**Worked example with crystals that contain iron: density of states near the Fermi level and net spin moment per atom**

The table below lists the density of states near the Fermi level and net spin moment per atom of 6 crystals that contain iron, all calculated with revTPSS in VASP 6.6.1. These calculations start from structures that had already been relaxed with PBE.

| crystal | structure | DOS within 0.2 eV of the Fermi level (states/eV per atom) | net moment per atom (μB) |
|---|---|---|---|
| FeNi | C2/m | 0.8 | 1.68 |
| InFe2Co | P4/mmm | 0.7 | 1.64 |
| Fe5Pt3 | Im-3m | 1.2 | 2.02 |
| Fe3CoB4 | Pm | 0.6 | 0.45 |
| TlFeO3 | R-3c | 0.4 | 0.63 |
| FeO | rock salt | 0.7 | 2.00 |

One trend stands out: when the net spin moment per atom is larger, the density of states near the Fermi level is in most cases higher too. Exceptions do occur, such as TlFeO3 compared with Fe3CoB4. With 0.63 μB against 0.45 μB, TlFeO3 has the larger net spin moment per atom, but its density of states near the Fermi level (0.4 states/eV per atom) is lower than that of Fe3CoB4 (0.6 states/eV per atom). Compare Fe5Pt3 and FeO: their net spin moment per atom is nearly the same (2.02 μB and 2.00 μB), but their density of states near the Fermi level differs clearly (1.2 states/eV per atom and 0.7 states/eV per atom).